Computed elastic constant C33 and volume per atom for crystals of space group P3m1 that contain germanium

The values in the table below are the elastic constant C33 and volume per atom of 13 crystals of space group P3m1 that contain germanium, calculated with MACE-MPA-0 using MACE.

| crystal | C33 (GPa) | volume per atom (Å³) |
|---|---|---|
| SiGe2Sn3 | 95 | 28.04 |
| Ir7SiGe | 250 | 14.95 |
| TaCoNi3Ge | 294 | 12.39 |
| V2GeSnC2 | 119 | 15.24 |
| Hf2Ge3SnO9 | 124 | 14.42 |
| HfTa2NbCo6Ge2 | 326 | 13.38 |
| Ge3Sn2Pb3 | 35 | 33.24 |
| MgCd2GeO4 | 110 | 15.03 |
| Ge3Sn2C | 122 | 22.68 |
| Si7GeSnC7 | 263 | 12.21 |
| Ni2Pd5Si2Ge2 | 128 | 15.05 |
| SiGe3Sn2 | 97 | 26.43 |
| Ni6Ru2Si3Ge | 301 | 11.77 |

The volume per atom tends to move opposite to the elastic constant C33, in the sense that crystals whose elastic constant C33 is higher mostly have a smaller volume per atom. HfTa2NbCo6Ge2 and Si7GeSnC7 go against the trend. With an elastic constant C33 of 326 GPa, HfTa2NbCo6Ge2 lies above Si7GeSnC7 at 263 GPa, while its volume per atom is larger, at 13.38 Å³ against 12.21 Å³. These calculations do not settle whether each of these crystals can be made, and some of them exist only on paper.